PET-MAD-S 1.6 calculations with UPET 0.3.1 were performed for 11 crystals of three elements, and the resulting elastic constant C11, elastic constant C44, maximum zone-centre phonon frequency without LO shift and mean nearest-neighbour distance are given in the table.

```
crystal    structure  C11 (GPa)  C44 (GPa)  max. phonon at Γ, no LO shift (cm⁻¹)  mean nearest-neighbour distance (Å)
KBaI3         P4/mbm       15.6       2.69                                133.17                                 3.47
KCaI3         P4/mbm       23.8       6.81                                178.70                                 3.23
In2TeS          R-3m       74.2      23.48                                133.65                                 2.93
La3Pt3Sb4      I-43d      107.3      32.75                                146.28                                 2.88
Na7Pt4Sb          R3       21.9       6.88                                234.83                                 2.74
SnPbP2         P-6m2       54.4      29.68                                257.68                                 2.72
TiNbSi2        P-6m2      130.7     145.02                                416.18                                 2.66
Cu4Br3Cl       Pm-3m       83.8       8.63                                163.33                                 2.64
Si5Ge6C         P3m1      153.2      45.98                                652.18                                 2.29
ZnSnO3           R-3      311.1      36.01                                631.86                                 2.03
Si5PbC6         P3m1      392.6     110.14                                900.37                                 1.91
```

A broad inverse correlation between maximum zone-centre phonon frequency without LO shift and mean nearest-neighbour distance is observed, with a higher maximum zone-centre phonon frequency without LO shift mostly going together with a smaller mean nearest-neighbour distance. An exception is provided by KCaI3 and La3Pt3Sb4: KCaI3 has the higher maximum zone-centre phonon frequency without LO shift (178.70 cm⁻¹ against 146.28 cm⁻¹), yet its mean nearest-neighbour distance is larger (3.23 Å against 2.88 Å). Among the crystals listed, Si5PbC6 exhibits the highest maximum zone-centre phonon frequency without LO shift, at 900.37 cm⁻¹, while KBaI3 exhibits the lowest, at 133.17 cm⁻¹.